## Computed band gap and shear modulus of crystals with the half-Heusler structure

For 20 crystals with the half-Heusler structure, the band gap and shear modulus given below were calculated with LDA using GPAW.

| crystal | band gap (eV) | shear modulus (GPa) |
|---|---|---|
| ScRhS | 0.00 | 37 |
| ZnGaAu | 0.00 | 11 |
| MgNiP | 0.00 | 46 |
| MgNiAs | 0.00 | 47 |
| LuHgSn | 0.00 | 3 |
| ScRhSe | 0.00 | 41 |
| LiAlSi | 0.00 | 57 |
| LiHgP | 0.00 | 37 |
| LuPdSb | 0.20 | 53 |
| ScNiSb | 0.29 | 78 |
| TiRhSb | 0.74 | 62 |
| TiPdGe | 0.74 | 58 |
| TiIrSb | 0.80 | 69 |
| TiNiSi | 0.82 | 106 |
| TaFeSb | 0.85 | 101 |
| ZrPtGe | 1.26 | 67 |
| ZrCoP | 1.32 | 96 |
| TiCoAs | 1.39 | 102 |
| TiCoP | 1.39 | 117 |
| CaLiBi | 1.44 | 15 |

Of all entries, TiCoP has the highest shear modulus (117 GPa) and LuHgSn has the lowest (3 GPa). A higher shear modulus tends to go with a larger band gap in this table. For ScNiSb and CaLiBi, the shear modulus is 78 GPa and 15 GPa, and the band gap is 0.29 eV and 1.44 eV. Here the crystal with the higher shear modulus has the smaller band gap, against the tendency. A mean shear modulus of 105 GPa holds for the 3 crystals that contain cobalt, against 52 GPa for the rest.